Values of mean nearest-neighbour distance, formation energy and density for crystals that contain indium

Calculated mean nearest-neighbour distance, formation energy and density are given here for 7 crystals that contain indium. The method is TPSS, and the program is VASP 6.6.1.

| crystal | structure | mean nearest-neighbour distance (Å) | formation energy (eV/atom) | density (g/cm³) |
|---|---|---|---|---|
| InN | zinc blende | 2.183 | 0.1047 | 6.676 |
| InIrP | half-Heusler | 2.638 | 0.0893 | 9.929 |
| In2AgSn2 | Fmm2 | 3.030 | 0.0292 | 7.788 |
| Nb3In | Pm-3n | 2.735 | −0.0062 | 8.714 |
| AlIn5N6 | R3 | 2.055 | −0.1429 | 6.360 |
| AlInO3 | R3m | 1.920 | −2.0062 | 6.036 |
| Sc2GaInO6 | P-6m2 | 2.044 | −2.5958 | 5.027 |

Of the crystals in the table, InIrP has the highest density, at 9.929 g/cm³. The lowest density belongs to Sc2GaInO6, at 5.027 g/cm³. A larger mean nearest-neighbour distance mostly goes with a higher density. This is a tendency, not a strict rule. Compare In2AgSn2 with InIrP. The mean nearest-neighbour distance of In2AgSn2 is larger: 3.030 Å against 2.638 Å. The density of In2AgSn2 is lower: 7.788 g/cm³ against 9.929 g/cm³.